Calculated formation energy, volume per atom and density of crystals of space group Aem2

The table lists formation energy, volume per atom and density for 15 crystals of space group Aem2, calculated with PBEsol in VASP 6.6.1. Unlike the other columns, the mean atomic mass does not come from the calculations but from the formula.

```
crystal	formation energy (eV/atom)	volume per atom (Å³)	density (g/cm³)	mean atomic mass (u)
CoNiB	-0.308	8.4	8.47	42.81
La2BiSb3	-0.844	30.0	7.87	142.01
GaCd2AuO4	-0.946	14.9	7.73	69.44
CdPbAs2	0.089	29.6	6.58	117.36
CdSnAs2	-0.063	28.2	5.62	95.24
AlGaInBiSb4	0.062	33.6	5.60	113.44
MgAg2SnTe4	-0.256	32.7	5.52	108.64
CdGeAs2	-0.020	25.2	5.51	83.72
Ag2SiPbS4	-0.305	22.6	5.32	72.41
CdSiAs2	-0.052	24.0	5.02	72.58
Cu2ZnSnS4	-0.415	19.6	4.65	54.93
ScAl2InN4	-1.146	12.5	4.49	33.72
Mg2SiSnN4	-0.817	12.3	4.26	31.43
ZnGa2S4	-0.741	20.4	3.88	47.58
LiVPO5	-2.395	10.9	3.22	21.11
```

Of all entries, AlGaInBiSb4 shows the largest volume per atom (33.6 Å³) and CoNiB the smallest (8.4 Å³). Crystals with a higher mean atomic mass tend to have a larger volume per atom as well. CoNiB and Mg2SiSnN4 do not follow this tendency. CoNiB has the higher mean atomic mass (42.81 u against 31.43 u), but its volume per atom is smaller (8.4 Å³ against 12.3 Å³). La2BiSb3 and AlGaInBiSb4 also depart from the tendency. La2BiSb3 has the higher mean atomic mass, 142.01 u compared with 113.44 u, but its volume per atom of 30.0 Å³ is smaller than the 33.6 Å³ of AlGaInBiSb4. Along the series CdSiAs2 24.0 Å³, CdGeAs2 25.2 Å³, CdSnAs2 28.2 Å³, CdPbAs2 29.6 Å³, where one element moves down its group, the volume per atom rises at each step. Whether each of these crystals can actually be made is not established by calculations of this kind, and some are known only on paper.